# Minimum direct gap and electron affinity across films with (11-20) faces

Using Quantum ESPRESSO at the HSE06 level, we have calculated the minimum direct gap and electron affinity of 9 films with (11-20) faces, and the table below sets them side by side. The geometries entering these calculations come from a prior relaxation with PBEsol.

<table>
<tr><th>crystal</th><th>crystal structure</th><th>film</th><th>minimum direct gap (eV)</th><th>electron affinity (eV)</th></tr>
<tr><td>Al2PN(11-20)</td><td>R3m</td><td>5.2 Å</td><td>1.62</td><td>4.09</td></tr>
<tr><td>LiAg2BrCl2(11-20)</td><td>P3m1</td><td>3.8 Å</td><td>3.93</td><td>3.27</td></tr>
<tr><td>Li2IBr(11-20)</td><td>–</td><td>8 Å, I at the surface</td><td>5.68</td><td>1.96</td></tr>
<tr><td>Sr2PH(11-20)</td><td>P3m1</td><td>6.6 Å</td><td>1.62</td><td>1.90</td></tr>
<tr><td>LiBr(11-20)</td><td>–</td><td>8 Å, Br at the surface</td><td>6.16</td><td>1.84</td></tr>
<tr><td>Y2ScAlN4(11-20)</td><td>–</td><td>8 Å, Al at the surface</td><td>2.32</td><td>1.66</td></tr>
<tr><td>YScN2(11-20)</td><td>–</td><td>8 Å, Sc at the surface</td><td>1.90</td><td>1.56</td></tr>
<tr><td>Li2BrF(11-20)</td><td>–</td><td>8 Å, F at the surface</td><td>5.93</td><td>1.18</td></tr>
<tr><td>CsRbH2(11-20)</td><td>R-3m</td><td>10.7 Å</td><td>2.84</td><td>0.73</td></tr>
</table>

The electron affinity is largest for Al2PN(11-20), where it reaches 4.09 eV, and smallest for CsRbH2(11-20), where it comes to 0.73 eV. For these crystals, knowing the minimum direct gap tells us little about the electron affinity, since the two are not clearly related here.